**Crystals of three elements: Drude plasma energy, electron–phonon coupling constant, mean nearest-neighbour distance and phonon-limited resistivity at 300 K**

Listed below are 9 crystals of three elements together with their Drude plasma energy, electron–phonon coupling constant, mean nearest-neighbour distance and phonon-limited resistivity at 300 K. All values were obtained from PBEsol calculations performed in the unnamed code.

```
crystal	structure	Drude plasma energy (eV)	electron–phonon coupling λ	mean nearest-neighbour distance (Å)	resistivity from phonons at 300 K (μΩ cm)
AlGaNi2	P4/mmm	7.183	0.35	2.483	8
TiNbSi4	F222	4.206	0.19	2.533	11
Co2RuMo	P4/mmm	5.104	0.28	2.564	12
Cu4AuSn	F-43m	7.136	0.48	2.591	12
SrIrGe3	I4mm	4.051	0.37	2.596	25
CaAl2Si2	P-3m1	2.397	0.20	2.600	38
TaCo2Ir	P4/mmm	4.532	0.23	2.612	13
Zr3WSi2	Fmm2	3.695	0.40	2.667	35
AgPtW2	Pmm2	4.496	0.34	2.726	21
```

Of the crystals listed, AgPtW2 has the largest mean nearest-neighbour distance (2.726 Å) and AlGaNi2 the smallest (2.483 Å). The phonon-limited resistivity at 300 K and the mean nearest-neighbour distance broadly increase together: where the phonon-limited resistivity at 300 K is higher, the mean nearest-neighbour distance is usually larger. The tendency does not hold for CaAl2Si2 and AgPtW2. Although the phonon-limited resistivity at 300 K of CaAl2Si2 is higher (38 μΩ cm compared with 21 μΩ cm), its mean nearest-neighbour distance, 2.600 Å, is smaller than that of AgPtW2, 2.726 Å.